For 8 crystals of space group P-43m that contain sulfur we now have lattice parameter a, transverse speed of sound and lattice thermal conductivity at 300 K, calculated at the PET-OMAD-S level in UPET 0.3.1. They are all in the table.

| crystal | a (Å) | transverse speed of sound (km/s) | lattice thermal conductivity at 300 K (W/(m K)) |
|---|---|---|---|
| Be4TeS3 | 5.0431 | 4.0 | 46.78 |
| Be4Te3S | 5.4259 | 3.0 | 37.95 |
| Zn3CdS4 | 5.4748 | 2.5 | 15.91 |
| Zn4Se3S | 5.5650 | 2.4 | 15.60 |
| ZnCd3S4 | 5.7080 | 2.1 | 11.71 |
| Cd4Se3S | 6.0190 | 1.6 | 7.48 |
| Cd4TeS3 | 5.9929 | 1.7 | 5.81 |
| Cd4Te3S | 6.3275 | 1.5 | 3.27 |

If you sort the table by lattice parameter a, the transverse speed of sound column ends up sorted the other way round, without a single exception. Of all crystals in the table, Cd4Te3S has the largest lattice parameter a (6.3275 Å) and Be4TeS3 the smallest lattice parameter a (5.0431 Å).